The shear modulus, maximum zone-centre phonon frequency without LO shift and bulk modulus of 9 crystals of space group Pm that contain oxygen are tabulated below. I obtained them from calculations with MACE-MPA-0, carried out in MACE.

```
crystal        shear modulus (GPa)  max. phonon at Γ, no LO shift (cm⁻¹)  bulk modulus (GPa)
CdSnH2O4                      51.0                                  2466               96.11
ZnCdSn2O4                     15.2                                   455               52.79
ZnCdCu2O4                     18.5                                   508              108.10
ZrSi2SnO8                    112.1                                   850              214.80
TiSi2SnO8                    132.6                                   863              223.13
CuSnO2                        32.9                                   559               79.33
Li4Zn2SiGeO8                  45.3                                   834               87.21
HfSi2SnO8                    122.2                                   853              222.85
NaLiSc2Hf4O12                 89.6                                   766              150.60
```

Sorting the table by shear modulus puts most crystals in a similar order by maximum zone-centre phonon frequency without LO shift, so a higher shear modulus usually means a higher maximum zone-centre phonon frequency without LO shift. I find that ZrSi2SnO8 and CdSnH2O4 break the tendency. ZrSi2SnO8 has the higher shear modulus (112.1 GPa to 51.0 GPa), while its maximum zone-centre phonon frequency without LO shift, 850 cm⁻¹, is lower than that of CdSnH2O4, 2466 cm⁻¹. Along the series TiSi2SnO8 863 cm⁻¹, ZrSi2SnO8 850 cm⁻¹, HfSi2SnO8 853 cm⁻¹, only one element changes, moving down its group, but the maximum zone-centre phonon frequency without LO shift does not change in one direction throughout. These results say nothing about whether each crystal can be made. Some of the listed ones exist only on paper.